# Point defects in crystals that contain sulfur compared by change in volume per atom and distance to the site's neighbours

For 8 point defects in crystals that contain sulfur, the change in volume per atom and distance to the site's neighbours were calculated with PBE using Quantum ESPRESSO, and the results are collected below.

| crystal | crystal structure | defect | change in volume (%) | mean distance to neighbours (Å) |
|---|---|---|---|---|
| CdS | R3m | 14.3% N | -5.064 | 2.374 |
| OsS2 | Pa-3 | 25% Ta | 6.243 | 2.449 |
| ZnS | R3m | 8.33% Ga | 1.829 | 2.454 |
| CrAgSeS | R3m | P-doped, cell of 28 atoms | -1.499 | 2.494 |
| Co3S4 | Fd-3m | 12.5% Te | 4.663 | 2.510 |
| ScS | R-3m | 12.5% Ti, +3% biaxial strain in the (111) plane | -0.738 | 2.619 |
| SrS | rock salt | Sc-doped, cell of 32 atoms | -2.789 | 2.785 |
| Cd2SeS | R-3m | Te-doped, cell of 28 atoms | 1.754 | 2.972 |

The change in volume per atom ranges from -5.064 % for CdS with 14.3% N up to 6.243 % for OsS2 with 25% Ta. Sorting the crystals by change in volume per atom does not bring any clear order into the distance to the site's neighbours.